The following table contains calculated values: the minimum direct gap and elastic constant C12 of 15 crystals that contain beryllium, obtained with PBEsol in VASP.

| crystal | structure | minimum direct gap (eV) | C12 (GPa) |
|---|---|---|---|
| LiBeSb | P4/nmm | 0.796 | 7.8 |
| BeCl2 | P3_121 | 6.526 | 12.9 |
| K2Be2BiAs | P-6m2 | 0.205 | 28.2 |
| Be4CdSe3S2 | I-4m2 | 2.041 | 29.4 |
| Zn3Be2Se4S | I-4m2 | 1.887 | 33.1 |
| BeSnS2 | P3m1 | 0.667 | 34.5 |
| ZnBeTe2 | P3m1 | 1.827 | 35.8 |
| Be2Cd2TeSe3 | P3m1 | 1.108 | 38.9 |
| BeHgS2 | P3m1 | 0.759 | 45.6 |
| BeHgS2 | P6_3mc | 0.758 | 45.7 |
| ZnBeGeSnP4 | I-4 | 1.142 | 56.5 |
| ZnBeS2 | P6_3mc | 3.158 | 57.8 |
| BeH2 | rutile | 4.292 | 59.0 |
| Zn3BeS4 | P-43m | 2.775 | 65.9 |
| Be2CdN2 | P-3m1 | 1.578 | 94.6 |

Knowing the elastic constant C12 of a crystal in this table does not allow a reliable estimate of its minimum direct gap.